The table lists distance to the site's neighbours and density of states near the Fermi level for 10 point defects in crystals that contain nitrogen, all calculated with r2SCAN in VASP.

| crystal | crystal structure | defect | mean distance to neighbours (Å) | DOS within 0.4 eV of the Fermi level (states/eV per atom) |
|---|---|---|---|---|
| Ti2AlN | P6_3/mmc | Zn-doped, cell of 32 atoms | 2.9007 | 0.43 |
| Ti8Al4CN3 | P-3m1 | 25% Ga | 2.8986 | 0.42 |
| Ti7C3N4 | R3m | 25% S | 2.5161 | 0.36 |
| Hf3CN2 | C2/c | O-doped, cell of 36 atoms | 2.3542 | 0.22 |
| TaNbN | Cm | 11.1% S | 2.3199 | 0.47 |
| Zr3HfN4 | Pm-3m | Ta-doped, cell of 32 atoms | 2.3125 | 0.30 |
| Hf5TiN6 | P4/mmm | 10% Zr | 2.2657 | 0.32 |
| ZrN | rock salt | 6.25% V | 2.2649 | 0.34 |
| Ti2CN | I4_1/amd | 25% B | 2.1707 | 0.27 |
| AlBPN | Pmm2 | 25% C | 1.6716 | 0.12 |

Where the distance to the site's neighbours is larger, the density of states near the Fermi level tends to be higher as well. O-doped Hf3CN2 goes against this: its distance to the site's neighbours is larger than that of ZrN with 6.25% V (2.3542 Å against 2.2649 Å), yet its density of states near the Fermi level of 0.22 states/eV per atom is lower than the 0.34 states/eV per atom of ZrN with 6.25% V.

Ti8Al4CN3 with 25% Ga and TaNbN with 11.1% S also go against the trend. Ti8Al4CN3 with 25% Ga has the larger distance to the site's neighbours (2.8986 Å against 2.3199 Å), yet its density of states near the Fermi level is lower (0.42 states/eV per atom against 0.47 states/eV per atom). The largest distance to the site's neighbours in the table is that of Zn-doped Ti2AlN (2.9007 Å), the smallest that of AlBPN with 25% C (1.6716 Å).